Calculations with r2SCAN in VASP 6.6.1 were made for 8 crystals of space group I4/mmm that contain beryllium, and the formation energy, volume per atom and density obtained from them are listed below. The mean atomic mass was derived from the formula of each crystal rather than from the calculations.

```
crystal	mean atomic mass (u)	formation energy (eV/atom)	volume per atom (Å³)	density (g/cm³)
BaBe2Sb2	80	-0.44	24.6	5.396
Be2Pd3	67	-0.56	11.9	9.401
BaBe2As2	61	-0.78	19.8	5.108
BaBe2P2	43	-0.86	18.1	3.988
BeCu2S2	40	0.24	14.5	4.600
TaBe12	22	-0.15	8.6	4.283
VBe12	12	-0.11	8.3	2.449
TiBe12	12	-0.16	8.6	2.325
```

The volume per atom and the mean atomic mass went largely together: a larger volume per atom usually came with a higher mean atomic mass. An exception was found in BaBe2P2 and Be2Pd3. Although the volume per atom was larger for BaBe2P2 (18.1 Å³) than for Be2Pd3 (11.9 Å³), the mean atomic mass of BaBe2P2 was lower: 43 u against 67 u. Crystals that contain barium, of which there were 3, had a mean volume per atom of 20.8 Å³, compared with 10.4 Å³ for all others. The series BaBe2P2 18.1 Å³, BaBe2As2 19.8 Å³, BaBe2Sb2 24.6 Å³ showed a steady rise of the volume per atom as one element was replaced by the next one down its group.